Formation energy, volume per atom and density of crystals that contain zinc

We ran SevenNet-0 calculations in SevenNet 0.13.0 for 9 crystals that contain zinc. The table shows the resulting formation energy, volume per atom and density. Note on the mass column: these values come from the formulas, not from the calculations.

```
crystal        structure  formation energy (eV/atom)  volume per atom (Å³)  mean atomic mass (u)  density (g/cm³)
ZnCd5O6            P-3m1                       −1.08                  13.1                  60.3            7.663
Mg3ZnCdO5           P2/m                       −2.07                  10.6                  33.1            5.176
Zn4TeSe3              Cm                       −0.65                  25.1                  78.3            5.175
Mg2Zn2SiSnO8        C2/m                       −2.07                  11.2                  32.4            4.822
Zn4SiGeO8            I-4                       −1.82                  12.2                  35.0            4.755
Sc2Zn2O5        P6_3/mmc                       −2.56                  12.7                  33.4            4.384
MgZn2Cd3Se2S4       P3m1                       −0.77                  24.9                  64.9            4.332
MgZnGaCuS4           I-4                       −0.84                  20.3                  43.9            3.583
Mg5ZnO6               Cm                       −2.47                  11.4                  23.6            3.427
```

Of all entries, Zn4TeSe3 has the largest volume per atom, 25.1 Å³. Mg3ZnCdO5 has the smallest one, 10.6 Å³. A larger volume per atom mostly goes with a higher mean atomic mass here. Mg5ZnO6 and Mg3ZnCdO5 go against this tendency. Mg5ZnO6 has the larger volume per atom (11.4 Å³ against 10.6 Å³), but its mean atomic mass is lower (23.6 u against 33.1 u). Averaged over the 6 crystals that contain oxygen, the volume per atom is 11.9 Å³. For the rest it is 23.4 Å³.